This table contains calculated values of the minimum direct gaps for 11 crystals that contain tungsten. The calculations were made with PBEsol in PySCF 2.15.1. All structures had been relaxed with PBE+D3(BJ) before the values were calculated. Values of the mean atomic mass derive from the formula rather than from the calculations.

| crystal | minimum direct gap (eV) | mean atomic mass (u) |
|---|---|---|
| WSe2 (P6_3/mmc) | 1.56 | 113.9 |
| WMo3Se5S3 (P3m1) | 1.14 | 80.2 |
| WMoSe2S2 (Cm) | 1.42 | 83.6 |
| WMoSe4 (C2/m) | 1.18 | 99.3 |
| WS2 (R3m) | 1.97 | 82.7 |
| WS2 (P6_3/mmc) | 1.88 | 82.7 |
| WSe2 (R3m) | 1.70 | 113.9 |
| W2Mo2Se3S5 (P3m1) | 0.87 | 79.7 |
| WTeSe (P6_3mc) | 1.40 | 130.1 |
| W3MoSe4S4 (P3m1) | 1.00 | 91.0 |
| WMoS4 (P-6m2) | 1.56 | 68.0 |

Among the crystals listed, the minimum direct gap is largest for WS2 (R3m) at 1.97 eV and smallest for W2Mo2Se3S5 at 0.87 eV. The mean atomic mass and the minimum direct gap do not appear to be related in any clear way here.